Crystals of four elements and their band gap and density

The band gap and density given here for 10 crystals of four elements are calculated values, obtained with r2SCAN in VASP 6.6.1. Unlike the other columns, the mean atomic mass is derived directly from the formula rather than calculated.

```
crystal     structure  band gap (eV)  mean atomic mass (u)  density (g/cm³)
KTa2AgS6         Cmmm           0.00                    70              5.5
Mg2ZnCdO4        R-3m           2.40                    36              5.8
Cu2HgGeTe4        I-4           0.00                   114              6.6
SiGeSn2O8        Cmmm           2.26                    39              6.3
Ge4TeSeS2       I-4m2           0.00                    70              5.3
Sr2LaTaO6      P4/mmm           0.00                    59              6.1
AlIn2AsN2          Cm           0.00                    60              5.7
AlGa2In2P5       Imm2           1.65                    55              4.1
GePbH2O4        I-42d           4.37                    43              6.2
ZrHfNb2O8          Cm           0.00                    49              6.1
```

Values of density extend from 4.1 g/cm³, calculated for AlGa2In2P5, up to 6.6 g/cm³, calculated for Cu2HgGeTe4. In the present data, the band gap and the density are not related in any evident way. For the 5 crystals that contain oxygen, the mean density amounts to 6.1 g/cm³. For all others it is 5.4 g/cm³.